The table lists the net spin moment per atom and lattice parameter a of 12 crystals of space group P3m1 that contain sulfur, calculated with rev-vdW-DF2 in VASP.

| crystal | net moment per atom (μB) | a (Å) |
|---|---|---|
| Zr2HfVS8 | 0.08 | 3.56 |
| NbReMo2S8 | 0.03 | 3.22 |
| V2WSe4S2 | 0.19 | 3.25 |
| NbMoTe2SeS | 0.03 | 3.45 |
| VSn3SeS7 | 0.09 | 3.62 |
| VSbS3 | 0.40 | 3.82 |
| VPtSe2S2 | 0.19 | 3.53 |
| CrSbS3 | 0.60 | 3.78 |
| Fe3Cu3Se5S | 0.62 | 3.83 |
| ReGeSe2S2 | 0.12 | 3.48 |
| VMo3SeS7 | 0.06 | 3.18 |
| ZrHfVS6 | 0.11 | 3.53 |

Fe3Cu3Se5S and VMo3SeS7 mark the two ends of the range in lattice parameter a, with 3.83 Å and 3.18 Å. For most crystals, the larger the lattice parameter a, the larger the net spin moment per atom. The trend does not always hold. Zr2HfVS8 has a larger lattice parameter a than V2WSe4S2 (3.56 Å against 3.25 Å), yet its net spin moment per atom is smaller: 0.08 μB compared with 0.19 μB. The tendency likewise fails for VSn3SeS7 and VPtSe2S2. With 3.62 Å against 3.53 Å, VSn3SeS7 has the larger lattice parameter a, while its net spin moment per atom (0.09 μB) is smaller than that of VPtSe2S2 (0.19 μB). Averaged over the 3 crystals that contain molybdenum, the lattice parameter a is 3.28 Å. For the remaining crystals it is 3.60 Å.